Density, elastic constant C12 and elastic constant C13 of crystals that contain magnesium

Calculated density, elastic constant C12 and elastic constant C13 of 10 crystals that contain magnesium are given below. Method: SevenNet-0. Program: SevenNet 0.13.0.

| crystal | structure | density (g/cm³) | C12 (GPa) | C13 (GPa) |
|---|---|---|---|---|
| LiMg5O3F5 | R3m | 2.840 | 56 | 40.8 |
| MgBi2O6 | P-42_1m | 7.222 | 94 | 83.5 |
| MgPbSeS | P-6m2 | 5.945 | 50 | 39.1 |
| MgZnSi2O6 | R3 | 4.369 | 148 | 69.9 |
| Mg3Se2S | P3m1 | 2.835 | 36 | 30.4 |
| Mg8As4BrCl3 | R-3m | 3.202 | 52 | 22.2 |
| MgO | wurtzite | 2.733 | 91 | 82.0 |
| MgHgO2 | R-3m | 7.656 | 46 | 53.6 |
| MgAs2O6 | P-42_1m | 4.902 | 106 | 109.1 |
| MgRuBiP | R3m | 6.749 | 51 | 32.0 |

Density and elastic constant C13 show no clear relation in this table. The density of MgHgO2, 7.656 g/cm³, is the highest in the table. That of MgO, 2.733 g/cm³, is the lowest.

Calculations of this kind do not determine which crystals can be made. Some of those listed exist only on paper.